Below you will find 10 films with (110) faces, each with its density of states near the Fermi level and work function as calculated in VASP 6.6.1 with optB86b-vdW. The crystal structures themselves had been relaxed beforehand with a different method, r2SCAN.

```
crystal	crystal structure	film	DOS within 0.2 eV of the Fermi level (states/eV per atom)	work function (eV)
NiPtRu2(110)	Pmmm	6.5 Å	1.5	5.36
VRh8(110)	I4/mmm	11.3 Å	1.3	5.10
Ta2NbIr(110)	Heusler	9.0 Å	0.8	4.78
ScS(110)	rock salt	5.5 Å	0.7	3.14
Al5Co2NiIr2(110)	P2/m	10.6 Å	0.5	4.59
NbWGe4(110)	C2/m	12.4 Å	0.5	4.93
LiBi(110)	P4/mmm	14.2 Å	0.4	3.95
SrCu2Sb2(110)	P4/nmm	9.0 Å	0.4	4.18
LiGa2Ir(110)	Heusler	8.5 Å	0.4	4.43
LiIn(110)	CsCl type	14.2 Å	0.3	3.60
```

The density of states near the Fermi level and the work function mostly move together in this table, with a higher density of states near the Fermi level usually meaning a larger work function. The tendency does not hold for ScS(110) and LiGa2Ir(110). Although ScS(110) has a higher density of states near the Fermi level (0.7 states/eV per atom against 0.4 states/eV per atom), its work function (3.14 eV) is smaller than that of LiGa2Ir(110) (4.43 eV). The work function is largest for NiPtRu2(110) (5.36 eV) and smallest for ScS(110) (3.14 eV).